## Fermi velocity and density of states near the Fermi level of crystals that contain gallium

I calculated Fermi velocity and density of states near the Fermi level for 18 crystals that contain gallium with r2SCAN, using VASP 6.6.1. The results are collected in the table below. The geometries had been relaxed with PBEsol before I ran these calculations. The mean atomic mass is given by the formula and was not part of the calculations.

```
crystal	structure	mean atomic mass (u)	mean Fermi velocity (×10⁵ m/s)	DOS within 0.2 eV of the Fermi level (states/eV per atom)
ErGa3	Cu3Au type	94	1.709	1.992
TaGa2Ni	I4/mmm	95	2.363	1.077
GaRu3	Fm-3m	93	2.583	0.910
Ti3Ga	Fm-3m	53	2.865	0.782
Ti2AlGa	Cmmm	48	3.688	0.719
ScNbGa2	Pmm2	69	3.285	0.630
ScGa2Mo	Pmm2	70	3.400	0.591
AlGaCo2	P4/mmm	54	2.542	0.451
LiGaPd2	Heusler	72	6.658	0.419
Ga2TeS	R-3m	75	8.909	0.399
GaBSbAs	Immm	69	9.739	0.389
AlGa	C2/m	48	13.383	0.367
GaTlTeSe	P4mm	120	7.037	0.366
LiGa2Ir	Heusler	85	8.729	0.358
Li2GaRh	F-43m	47	8.246	0.310
Ga2Au	antifluorite	112	11.609	0.288
GaAuSe2	P3m1	106	3.418	0.257
GaN	WC type	42	4.996	0.188
```

The largest value of Fermi velocity in this set, 13.383 ×10⁵ m/s, is that of AlGa. The smallest, 1.709 ×10⁵ m/s, is that of ErGa3. On the whole, a higher density of states near the Fermi level goes with a lower Fermi velocity in this table. Ga2TeS and GaAuSe2 are an exception. Ga2TeS has the higher density of states near the Fermi level (0.399 states/eV per atom against 0.257 states/eV per atom). Yet its Fermi velocity is higher, at 8.909 ×10⁵ m/s against 3.418 ×10⁵ m/s. I also find the tendency broken by GaBSbAs and GaN. The density of states near the Fermi level of GaBSbAs is higher, 0.389 states/eV per atom compared with 0.188 states/eV per atom, but its Fermi velocity of 9.739 ×10⁵ m/s is higher than the 4.996 ×10⁵ m/s of GaN. The density of states near the Fermi level hardly separates AlGa from GaTlTeSe (0.367 states/eV per atom against 0.366 states/eV per atom). The Fermi velocity, however, does: 13.383 ×10⁵ m/s for AlGa, 7.037 ×10⁵ m/s for GaTlTeSe.